Lattice parameter b, lattice parameter c, maximum atomic spin moment and Young's modulus of crystals of space group Cmmm that contain fluorine from calculation

The lattice parameter b, lattice parameter c, maximum atomic spin moment and Young's modulus in this table belong to 7 crystals of space group Cmmm that contain fluorine and result from calculations with PBEsol in VASP.

| crystal | b (Å) | c (Å) | max. spin moment of an atom (μB) | Young's modulus (GPa) |
|---|---|---|---|---|
| MgFeF4 | 6.8011 | 3.0256 | 3.666 | 95 |
| MgCoF4 | 6.5775 | 3.1148 | 2.684 | 114 |
| MgNiF4 | 6.5668 | 3.0648 | 1.686 | 122 |
| MgMnF4 | 6.7454 | 3.1590 | 4.566 | 97 |
| Li2MnF4 | 8.5998 | 3.1731 | 4.547 | 61 |
| CdCoF4 | 6.9466 | 3.3177 | 2.674 | 74 |
| FeNiF4 | 6.7184 | 3.0903 | 3.783 | 90 |

In general, a higher Young's modulus goes with a smaller lattice parameter b in this table. MgFeF4 and FeNiF4 go against the tendency. The Young's modulus of MgFeF4 is higher (95 GPa, compared with 90 GPa), and still its lattice parameter b is larger: 6.8011 Å compared with 6.7184 Å. Of all entries, MgNiF4 shows the highest Young's modulus (122 GPa) and Li2MnF4 the lowest (61 GPa). If you average the Young's modulus over the 4 crystals that contain magnesium, you get 107 GPa. For the remaining crystals you get 75 GPa.